### Values of densities of states near the Fermi level across crystals of space group R-3m

We ran PW91 calculations in GPAW on 10 crystals of space group R-3m and collected their densities of states near the Fermi level in the table below. The atomic positions and cell shapes used here were obtained earlier with PBE. We list the mean atomic mass for reference only, since it comes from the formula and not from the calculations.

| crystal | DOS within 0.2 eV of the Fermi level (states/eV per atom) | mean atomic mass (u) |
|---|---|---|
| Li2Mg4NiPt | 0.42 | 46 |
| Ni3Ag2P | 0.70 | 70 |
| Cd2BiCl | 0.33 | 117 |
| Mg2Ni3P | 0.52 | 43 |
| CrW4 | 0.56 | 157 |
| Al4AuPd | 0.34 | 69 |
| NbMoN2 | 0.69 | 54 |
| Li2NiAg4Pt | 0.36 | 87 |
| Cd2AsCl | 0.21 | 84 |
| MnMo | 1.24 | 75 |

Plotting the mean atomic mass against the density of states near the Fermi level for this set gives no clear pattern. Of all the entries, MnMo has the highest density of states near the Fermi level, at 1.24 states/eV per atom, and Cd2AsCl has the lowest, at 0.21 states/eV per atom.